Below, the table shows the density of states near the Fermi level and net spin moment per atom of 9 crystals that contain cobalt, as we calculate them with PBE in GPAW.

\begin{tabular}{lrr}
\hline
crystal & DOS within 0.2 eV of the Fermi level (states/eV per atom) & net moment per atom (μB) \\
\hline
Fe7Co (P2/m) & 0.8 & 2.273 \\
Fe2Co (Cmme) & 1.0 & 2.217 \\
TaNbCo4 (F-43m) & 1.5 & 0.187 \\
FeCoNi2B2 (Fmm2) & 0.9 & 0.544 \\
Fe4Co3Pd (P4/mmm) & 0.8 & 2.094 \\
Fe3Co2 (C2/m) & 0.6 & 2.269 \\
MnCoNi6 (P4/mmm) & 1.2 & 1.130 \\
Co2Ir (C2/c) & 1.3 & 1.146 \\
MnFe6Co (P4/mmm) & 0.8 & 2.034 \\
\hline
\end{tabular}

The net spin moment per atom and the density of states near the Fermi level mostly move in opposite directions: a larger net spin moment per atom usually comes with a lower density of states near the Fermi level. Fe2Co does not follow this trend. Its net spin moment per atom is larger than that of MnFe6Co (2.217 μB against 2.034 μB), but its density of states near the Fermi level is higher (1.0 states/eV per atom against 0.8 states/eV per atom). Of all the crystals here, TaNbCo4 shows the highest density of states near the Fermi level, at 1.5 states/eV per atom, while Fe3Co2 shows the lowest density of states near the Fermi level, at 0.6 states/eV per atom. If we split the table, the 6 crystals that contain iron reach a mean density of states near the Fermi level of 0.8 states/eV per atom, and the rest reach 1.3 states/eV per atom.